## Computed refractive index, minimum direct gap, static permittivity and maximum zone-centre phonon frequency without LO shift for crystals of two elements

Below are refractive index, minimum direct gap, static permittivity and maximum zone-centre phonon frequency without LO shift of 10 crystals of two elements, calculated with r2SCAN using the unnamed code.

```
crystal,structure,long-wavelength refractive index,minimum direct gap (eV),static relative permittivity,"max. phonon at Γ, no LO shift (cm⁻¹)"
ZrSe2,I-42d,2.39,2.184,8.3,268.2
AlN,zinc blende,2.06,4.842,8.0,663.0
TiO2,Pbca,2.52,2.736,61.5,859.8
ThO2,Pnma,2.24,4.022,35.9,602.2
SrF2,P-62m,1.52,7.699,10.0,392.0
BaF2,fluorite,1.51,7.516,7.7,242.6
In2O3,Ia-3,2.08,1.658,10.5,619.9
SiO2,rutile,1.80,6.512,10.6,957.4
AlN,rock salt,2.18,6.555,17.9,466.7
SrC2,C2/m,1.83,3.023,8.5,1920.1
```

At 7.699 eV, the minimum direct gap of SrF2 is the largest here. The minimum direct gap of In2O3, 1.658 eV, is the smallest. Crystals with a higher refractive index mostly have a smaller minimum direct gap. AlN (rock salt) and SrC2 go against this: AlN (rock salt) has the higher refractive index (2.18 vs 1.83), yet its minimum direct gap is larger (6.555 eV vs 3.023 eV). Similar refractive index does not mean similar minimum direct gap: SiO2 and SrC2 have 1.80 and 1.83, but 6.512 eV and 3.023 eV.